**Films with (100) faces: mean nearest-neighbour distance and surface energy**

We start from a table of 10 films with (100) faces. For each one it gives the mean nearest-neighbour distance and surface energy, as calculated with PET-MAD-S 1.6+D3(BJ) in UPET.

```
crystal         crystal structure    film  mean nearest-neighbour distance (Å)  surface energy (J/m²)
Al4RuOs(100)                 C2/m  12.5 Å                                 2.58                    2.1
Cd2SeS(100)                Pmn2_1   6.4 Å                                 2.51                    0.6
ScVSi2(100)                Pmn2_1   7.2 Å                                 2.46                    2.1
Zn5TeSeS3(100)               Imm2   8.0 Å                                 2.33                    0.6
Sc2InN3(100)               P2_1/m  16.6 Å                                 2.18                    3.0
Cu2SiS3(100)               Cmc2_1  10.8 Å                                 2.15                    0.5
YScN2(100)                 P4/nmm   5.0 Å                                 2.15                    3.1
YSc4N5(100)                  I4/m   7.2 Å                                 2.10                    2.1
GeSnO4(100)                  Cmmm  12.9 Å                                 1.90                    1.5
Si2CN4(100)                  Aea2   5.5 Å                                 1.46                    1.5
```

Looking down the surface energy column, the largest value belongs to YScN2(100) (3.1 J/m²) and the smallest to Cu2SiS3(100) (0.5 J/m²). Knowing the mean nearest-neighbour distance of a crystal here tells us little about its surface energy.